For 6 sheets that contain indium we computed the mean nearest-neighbour distance and density of states near the Fermi level with PBEsol in VASP, and the results are collected in the table.

| crystal | mean nearest-neighbour distance (Å) | DOS within 0.2 eV of the Fermi level (states/eV per atom) |
|---|---|---|
| In2Te3 | 2.9124 | 0.398 |
| InSbSe3 | 2.7552 | 0.251 |
| ZnIn2O4 | 2.0402 | 0.173 |
| In2GeTe2S2 | 2.7108 | 0.231 |
| GaInGeTe4 | 2.8296 | 0.297 |
| AlInTe2Se | 2.7725 | 0.291 |

If you list the crystals by density of states near the Fermi level, the mean nearest-neighbour distance falls into the same order, and every crystal keeps its place.